# Computed values for crystals that contain aluminium: shear modulus, elastic constant C13 and elastic constant C12

Here we turn to 15 crystals that contain aluminium, whose shear modulus, elastic constant C13 and elastic constant C12 were calculated with PBE+D3(BJ). All calculations were made in CP2K 2026.2, and the table below sets out the results.

<table>
<tr><th>crystal</th><th>shear modulus (GPa)</th><th>C13 (GPa)</th><th>C12 (GPa)</th></tr>
<tr><td>AlInSe3 (P6_3/mmc)</td><td>22</td><td>35</td><td>67.5</td></tr>
<tr><td>AlP (wurtzite)</td><td>47</td><td>43</td><td>60.0</td></tr>
<tr><td>InAlN2 (P-4m2)</td><td>79</td><td>129</td><td>55.0</td></tr>
<tr><td>GaAlP2 (R3m)</td><td>51</td><td>44</td><td>52.4</td></tr>
<tr><td>Al3As2N (I-4m2)</td><td>48</td><td>70</td><td>51.5</td></tr>
<tr><td>AlAs (wurtzite)</td><td>40</td><td>34</td><td>49.9</td></tr>
<tr><td>Al2AsP (R3m)</td><td>45</td><td>40</td><td>49.6</td></tr>
<tr><td>AlIn2As3 (P3m1)</td><td>30</td><td>33</td><td>38.8</td></tr>
<tr><td>AlInSbAs (P3m1)</td><td>27</td><td>27</td><td>38.7</td></tr>
<tr><td>InAlSb2 (P3m1)</td><td>24</td><td>24</td><td>33.5</td></tr>
<tr><td>AlIn2P3 (I-4m2)</td><td>36</td><td>57</td><td>32.8</td></tr>
<tr><td>AlInBi2 (P3m1)</td><td>17</td><td>21</td><td>29.9</td></tr>
<tr><td>Al3As2P (I-4m2)</td><td>44</td><td>57</td><td>29.8</td></tr>
<tr><td>Al2SeS (R3m)</td><td>21</td><td>12</td><td>26.9</td></tr>
<tr><td>Al5Sb3As2 (I-4m2)</td><td>34</td><td>45</td><td>24.0</td></tr>
</table>

A higher elastic constant C13 mostly goes together with a higher shear modulus in this table, although some crystals depart from this. Compare AlIn2P3 with AlP. The elastic constant C13 is 57 GPa for AlIn2P3 and 43 GPa for AlP, so that of AlIn2P3 is higher. Even so, the shear modulus of AlIn2P3, 36 GPa, is lower than that of AlP, 47 GPa. Of all the crystals in the table, InAlN2 has the highest shear modulus, 79 GPa, and AlInBi2 the lowest, 17 GPa.